For 12 films that contain cobalt, the table gives the mean nearest-neighbour distance and density of states near the Fermi level. These are calculated values, obtained with PBE in CP2K 2026.2.

```
crystal             crystal structure                     film  mean nearest-neighbour distance (Å)  DOS within 0.2 eV of the Fermi level (states/eV per atom)
CoNi4Si5(001)                       –  11 Å, Co at the surface                               2.3151                                                       0.39
CoNiSi2(100)                     P2_1                    4.4 Å                               2.2924                                                       0.62
CoNi2IrSi4(010)                     –  12 Å, Co at the surface                               2.2975                                                       0.48
CoMo(101)                           –   8 Å, Co at the surface                               2.5446                                                       1.29
Al4CoRu(11-20)                   R-3m                    4.0 Å                               2.3690                                                       0.60
CoPtSi4(101)                   P4/mmm                    6.4 Å                               2.3278                                                       0.22
HfCo2Si2(100)                  I4/mmm                    5.5 Å                               2.3336                                                       1.02
CoNiMo2(101)                        –   8 Å, Ni at the surface                               2.5681                                                       0.90
CoWP(010)                        Pnma                    7.5 Å                               2.2935                                                       0.96
Co2C(001)                        Pnnm                    7.1 Å                               1.8625                                                       1.55
CoNi2RuSi2Ge2(001)                  –   9 Å, Ru at the surface                               2.3544                                                       0.42
AlCo2Si2(0001)                  P-3m1                   18.5 Å                               2.3089                                                       0.29
```

The density of states near the Fermi level ranges from 0.22 states/eV per atom for CoPtSi4(101) up to 1.55 states/eV per atom for Co2C(001). In this table, the mean nearest-neighbour distance and the density of states near the Fermi level show no clear relation to each other. The mean density of states near the Fermi level is 0.49 states/eV per atom for the 7 crystals that contain silicon and 1.06 states/eV per atom for all the others.